Calculations with PBE in VASP were carried out for 13 crystals of four elements. The table gives the resulting bulk modulus and band gap.

```json
[
  {"crystal": "Cs2NaGaF6 (Fm-3m)", "bulk modulus (GPa)": 35, "band gap (eV)": 5.8},
  {"crystal": "Ba2LaSbO6 (R-3)", "bulk modulus (GPa)": 119, "band gap (eV)": 3.8},
  {"crystal": "ScAl2GaN4 (Cm)", "bulk modulus (GPa)": 168, "band gap (eV)": 2.9},
  {"crystal": "SiGeSnO6 (P1)", "bulk modulus (GPa)": 30, "band gap (eV)": 2.9},
  {"crystal": "Ba2MgTeO6 (Fm-3m)", "bulk modulus (GPa)": 112, "band gap (eV)": 1.8},
  {"crystal": "Al2Ga3InP6 (Pm)", "bulk modulus (GPa)": 75, "band gap (eV)": 1.5},
  {"crystal": "YAlGa2N4 (P2/m)", "bulk modulus (GPa)": 163, "band gap (eV)": 1.0},
  {"crystal": "Be2SiGeAs4 (I-4)", "bulk modulus (GPa)": 73, "band gap (eV)": 0.6},
  {"crystal": "Na2LiSbI6 (P4/m)", "bulk modulus (GPa)": 13, "band gap (eV)": 0.2},
  {"crystal": "YZnAlPd (F-43m)", "bulk modulus (GPa)": 93, "band gap (eV)": 0.0},
  {"crystal": "In5Sb2As2P (R3m)", "bulk modulus (GPa)": 44, "band gap (eV)": 0.0},
  {"crystal": "LaZnSbSe (P4/nmm)", "bulk modulus (GPa)": 36, "band gap (eV)": 0.0},
  {"crystal": "AlGaBiAs (Pmm2)", "bulk modulus (GPa)": 48, "band gap (eV)": 0.0}
]
```

For the crystals listed, the bulk modulus gives no reliable indication of the band gap.